Crystals that contain iron: elastic constant C13 and minimum optical phonon frequency

Given below: elastic constant C13 and minimum optical phonon frequency of 16 crystals that contain iron. All values were calculated with MACE-MPA-0, using MACE.

| crystal | structure | C13 (GPa) | min. optical phonon at Γ (cm⁻¹) |
|---|---|---|---|
| FePtSe2 | P-3m1 | 26.71 | −43.37 |
| RbFe2Bi2 | I4/mmm | 28.72 | 38.80 |
| AlFeBi2O6 | R3 | 38.17 | 76.99 |
| CdFe4P4S | I4/mmm | 59.47 | −220.96 |
| FePd4 | R-3m | 96.72 | 56.76 |
| Ga2Fe3Co3Ag2 | P4mm | 102.62 | 45.34 |
| Al3Fe2 | I4/mmm | 105.16 | 170.09 |
| YFeBC | P4mm | 107.54 | 45.74 |
| V3Ga2Fe3C2 | P-4m2 | 113.29 | 72.34 |
| Fe2Au3 | I4/mmm | 122.05 | 49.29 |
| Al2Fe3Mo3 | R-3m | 133.23 | 92.61 |
| Fe7CoNi5Pd | P4mm | 135.39 | 43.81 |
| Fe2NiRu | P4/mmm | 142.08 | 135.71 |
| FeCo2Ni3 | P4mm | 154.98 | 101.43 |
| CrFeP2 | P-3m1 | 156.52 | 185.38 |
| Fe2CoRu | P4/mmm | 166.29 | 140.28 |

Crystals with a higher elastic constant C13 mostly have a higher minimum optical phonon frequency as well. Fe7CoNi5Pd and AlFeBi2O6 go against this. Fe7CoNi5Pd has the higher elastic constant C13 (135.39 GPa against 38.17 GPa), yet its minimum optical phonon frequency is lower: 43.81 cm⁻¹ against 76.99 cm⁻¹. Range of the minimum optical phonon frequency: from −220.96 cm⁻¹ for CdFe4P4S to 185.38 cm⁻¹ for CrFeP2.

Imaginary phonon frequencies appear in the table as negative values. A structure with such a frequency is not stable in the form computed.